### Results: mean nearest-neighbour distance, formation energy and density for crystals of space group P4mm

The table below lists the mean nearest-neighbour distance, formation energy and density of 12 crystals of space group P4mm, which I calculated with r2SCAN+rVV10 in VASP. I did not calculate the mean atomic mass. It is fixed by the formula of each crystal.

```
crystal,mean atomic mass (u),mean nearest-neighbour distance (Å),formation energy (eV/atom),density (g/cm³)
LiTiO3,20.56,1.9181,-2.47,2.98
MgPbO2,65.88,2.0830,-1.94,6.37
BaSnBr2O2,74.64,2.5668,-1.84,5.67
LiGaO2,27.17,1.8816,-1.75,3.49
MgSn5O6,59.49,2.1541,-1.62,5.71
MgCdSn2O4,54.77,2.1337,-1.61,6.11
Zn2CdSn3O6,57.94,2.1169,-1.20,5.78
ZnGeO2,42.50,1.9990,-1.15,4.92
GeSnBr2O2,63.86,2.4351,-1.07,5.86
MgSn5S6,67.52,2.6451,-0.56,4.49
MgSn5Se6,90.97,2.7793,-0.43,5.45
GeSnSe2,87.32,2.7258,-0.13,5.57
```

Of all entries, MgSn5Se6 comes out with the largest mean nearest-neighbour distance (2.7793 Å). The smallest mean nearest-neighbour distance is that of LiGaO2, at 1.8816 Å. On the whole, the mean atomic mass is higher where the mean nearest-neighbour distance is larger. MgSn5O6 and MgPbO2 go against this. MgSn5O6 has the larger mean nearest-neighbour distance of the two, 2.1541 Å compared with 2.0830 Å, but its mean atomic mass, 59.49 u, is lower than the 65.88 u of MgPbO2.